### Lattice parameter a and lattice parameter b for crystals of space group P2/m that contain germanium

Calculations with SevenNet-0 in SevenNet gave the lattice parameter a and lattice parameter b shown here. The set covers 12 crystals of space group P2/m that contain germanium.

\begin{tabular}{lrr}
\hline
crystal & a (Å) & b (Å) \\
\hline
TiGe3O8 & 4.5371 & 2.91 \\
HfGe3O8 & 4.5738 & 3.00 \\
Ge3SnO8 & 4.5602 & 3.00 \\
ZrGe3O8 & 4.5927 & 3.00 \\
Hf2SiGeO8 & 4.6120 & 3.03 \\
HfGe2SnO8 & 4.6676 & 3.08 \\
ZrGe2SnO8 & 4.6912 & 3.08 \\
Hf2TiGeO8 & 4.7121 & 3.09 \\
ZrHf2GeO8 & 4.7656 & 3.18 \\
Si5Ge & 6.7528 & 3.89 \\
Si3Ge & 6.7718 & 3.91 \\
SrLuAl4Ge4 & 6.9642 & 4.28 \\
\hline
\end{tabular}

Top of the range in lattice parameter a: SrLuAl4Ge4, 6.9642 Å. Bottom: TiGe3O8, 4.5371 Å. A larger lattice parameter b usually goes with a larger lattice parameter a in this table. The 9 crystals that contain oxygen have a mean lattice parameter a of 4.6347 Å. The rest average 6.8296 Å. TiGe3O8 4.5371 Å, ZrGe3O8 4.5927 Å, HfGe3O8 4.5738 Å. Here one element moves down its group, but the lattice parameter a neither rises nor falls all the way.